### Calculated density of states near the Fermi level, minimum optical phonon frequency, mean nearest-neighbour distance and maximum zone-centre phonon frequency without LO shift for crystals of two elements

Below are 8 crystals of two elements. For each one, the table gives density of states near the Fermi level, minimum optical phonon frequency, mean nearest-neighbour distance and maximum zone-centre phonon frequency without LO shift. The values come from PBEsol calculations in VASP 6.6.1.

```
crystal,structure,DOS within 0.2 eV of the Fermi level (states/eV per atom),min. optical phonon at Γ (cm⁻¹),mean nearest-neighbour distance (Å),"max. phonon at Γ, no LO shift (cm⁻¹)"
Au5Sn,R32,0.3,41.90,2.895,142
IrW,Pmma,0.6,101.21,2.714,190
MnGa,P4/mmm,0.5,197.73,2.602,273
TiAl4,I4/mmm,0.5,88.44,2.793,305
MgAl4,P-1,0.4,126.87,2.844,305
Mg2Ge,P-62m,0.2,68.60,2.753,306
Al4Cu,I4/mmm,0.3,84.98,2.684,317
Al3Ga,Cmmm,0.4,82.88,2.836,334
```

Sort the crystals by minimum optical phonon frequency. The density of states near the Fermi level then mostly rises along the list. So a higher minimum optical phonon frequency tends to go with a higher density of states near the Fermi level. MgAl4 and TiAl4 are one exception. The minimum optical phonon frequency of MgAl4 is higher (126.87 cm⁻¹ against 88.44 cm⁻¹). But its density of states near the Fermi level is lower (0.4 states/eV per atom against 0.5 states/eV per atom). IrW has the highest density of states near the Fermi level, at 0.6 states/eV per atom. Mg2Ge has the lowest, at 0.2 states/eV per atom.